For 15 crystals of space group P3m1, the density, mean nearest-neighbour distance and formation energy were computed at the PET-OMAD-S level with UPET 0.3.1. The values are given in the table.

```
crystal     density (g/cm³)  mean nearest-neighbour distance (Å)  formation energy (eV/atom)
Al4AsN3               3.594                                 1.96                       -0.97
MgCd5SeS5             4.584                                 2.51                       -0.75
MgCd5Se3S3            4.883                                 2.53                       -0.71
Cd3HgTeSe3            6.297                                 2.66                       -0.43
AlGa7P8               3.928                                 2.35                       -0.42
BeCdNCl               4.125                                 1.88                       -0.34
Al3SbAsP              3.571                                 2.45                       -0.32
In3Sb2P               5.463                                 2.68                       -0.07
CdSnP2                4.812                                 2.50                       -0.01
Cu2AsBr               5.921                                 2.33                        0.02
Si4SnC5               4.239                                 1.90                        0.04
Ga2InBi3              7.229                                 2.77                        0.07
In2BP3                4.492                                 2.26                        0.11
InCuAg2               9.694                                 2.73                        0.11
SiSnC                 4.912                                 2.07                        0.96
```

The data showed a general tendency for the density to be higher where the mean nearest-neighbour distance was larger. The tendency did not hold for MgCd5SeS5 compared with Cu2AsBr: with a larger mean nearest-neighbour distance (2.51 Å against 2.33 Å), MgCd5SeS5 had a lower density, 4.584 g/cm³ against 5.921 g/cm³. Of the crystals listed, Ga2InBi3 had the largest mean nearest-neighbour distance (2.77 Å) and BeCdNCl the smallest (1.88 Å).